# Surface energy and mean nearest-neighbour distance of films that contain magnesium from calculation

The table lists the surface energy and mean nearest-neighbour distance of 10 films that contain magnesium, calculated with SevenNet-l3i5+D3(BJ) in SevenNet 0.13.0.

```
crystal        crystal structure    film  surface energy (J/m²)  mean nearest-neighbour distance (Å)
Mg4TeSe3(010)                 Cm   4.3 Å                    0.5                                2.527
Mg3Se2S(100)               I-4m2   6.2 Å                    0.7                                2.455
Mg5TeS4(100)               I-4m2   6.2 Å                    0.7                                2.430
MgPbO2(100)               P4/nmm   8.0 Å                    0.9                                2.085
MgZnO2(11-20)               R-3m   6.0 Å                    2.1                                2.020
MgZnF4(100)                 Cmmm  10.1 Å                    0.7                                1.991
MgZn2O3(010)                Imm2  14.7 Å                    1.2                                1.953
MgTiO3(001)                 C2/m  19.1 Å                    1.0                                1.906
MgGeO3(100)                 C2/m  10.7 Å                    1.0                                1.873
MgTi2O5(001)                Cmcm   4.9 Å                    1.4                                1.821
```

Mg4TeSe3(010) shows the largest mean nearest-neighbour distance in the table, 2.527 Å, while MgTi2O5(001) shows the smallest, 1.821 Å. In general, the mean nearest-neighbour distance is smaller where the surface energy is higher. The tendency fails for MgZnO2(11-20) and MgGeO3(100). Although MgZnO2(11-20) has the higher surface energy, 2.1 J/m² against 1.0 J/m², its mean nearest-neighbour distance of 2.020 Å is larger than the 1.873 Å of MgGeO3(100). MgPbO2(100) is also an exception: its surface energy is higher than that of MgZnF4(100) (0.9 J/m² against 0.7 J/m²), yet its mean nearest-neighbour distance is larger (2.085 Å against 1.991 Å).